# Crystals of two elements: Young's modulus and bulk modulus

The Young's modulus and bulk modulus given here for 11 crystals of two elements are computed values. They come from revPBE+D3(BJ) calculations carried out with CP2K 2026.2. The mean atomic mass is given for reference. It is obtained from the formula, not from the calculations.

| crystal | Young's modulus (GPa) | mean atomic mass (u) | bulk modulus (GPa) |
|---|---|---|---|
| LuB2 (P6/mmm) | 433 | 65.5 | 188.49 |
| MgO (rock salt) | 316 | 20.2 | 155.41 |
| Ag3Au (Cu3Au type) | 118 | 130.1 | 136.53 |
| InN (wurtzite) | 132 | 64.4 | 126.91 |
| AlP (rock salt) | 162 | 29.0 | 117.35 |
| AgSe3 (Im-3m) | 70 | 86.2 | 82.40 |
| GaAs (zinc blende) | 114 | 72.3 | 71.50 |
| CdS (zinc blende) | 38 | 72.2 | 59.79 |
| Bi2Se3 (R-3m) | 74 | 131.0 | 47.73 |
| Bi2Te3 (R-3m) | 66 | 160.2 | 41.38 |
| InSe (P6_3/mmc) | 40 | 96.9 | 30.50 |

The bulk modulus of LuB2 is the highest in this set, at 188.49 GPa. At the other end, InSe has a bulk modulus of 30.50 GPa. In this table, bulk modulus and Young's modulus mostly rise together. A few crystals may depart from this.

Ag3Au and AlP run against this trend. Ag3Au has the higher bulk modulus (136.53 GPa against 117.35 GPa). Yet its Young's modulus is lower, at 118 GPa against 162 GPa. CdS and Bi2Te3 form another exception. The bulk modulus of CdS (59.79 GPa) is higher than that of Bi2Te3 (41.38 GPa). The Young's modulus of CdS (38 GPa) is, however, lower than that of Bi2Te3 (66 GPa). Splitting the table helps here. The 3 crystals that contain selenium average 53.54 GPa in bulk modulus, and the rest average 112.17 GPa.